Here we give the minimum direct gap, lattice parameter c and density for 12 crystals of space group I-42m that contain oxygen. These are calculated values, obtained with PBEsol in ABINIT. Unlike the other columns, the mean atomic mass comes from the formula alone, not from the calculations.

| crystal | minimum direct gap (eV) | c (Å) | density (g/cm³) | mean atomic mass (u) |
|---|---|---|---|---|
| K3TaO8 | 3.363 | 7.7878 | 3.952 | 35.52 |
| KScTi2O6 | 2.093 | 7.7794 | 4.227 | 27.58 |
| SrMgTi2O6 | 2.305 | 7.7160 | 4.625 | 30.37 |
| SrCaTi2O6 | 2.273 | 7.7992 | 4.662 | 31.94 |
| Rb3TaO8 | 3.375 | 7.9679 | 4.735 | 47.11 |
| KLaTi2O6 | 2.002 | 7.8376 | 5.258 | 36.97 |
| Cs3TaO8 | 3.392 | 8.1967 | 5.286 | 58.97 |
| BaSrZr2O6 | 3.552 | 8.3726 | 5.913 | 50.34 |
| KTi2BiO6 | 2.163 | 7.8746 | 6.282 | 43.98 |
| SrTi2PbO6 | 2.029 | 7.8282 | 6.797 | 48.65 |
| Zr2HfTiO8 | 3.589 | 10.3453 | 6.860 | 44.73 |
| BaSrHf2O6 | 3.888 | 8.3041 | 8.092 | 67.79 |

Crystals with a higher mean atomic mass tend to have a larger lattice parameter c as well, though not without exceptions. Compare Cs3TaO8 and Zr2HfTiO8. The mean atomic mass of Cs3TaO8 (58.97 u) is higher than that of Zr2HfTiO8 (44.73 u), but the lattice parameter c of Cs3TaO8 (8.1967 Å) is smaller than that of Zr2HfTiO8 (10.3453 Å). The lattice parameter c climbs without a break along K3TaO8 7.7878 Å, Rb3TaO8 7.9679 Å, Cs3TaO8 8.1967 Å, where one element is replaced by the one below it in the periodic table.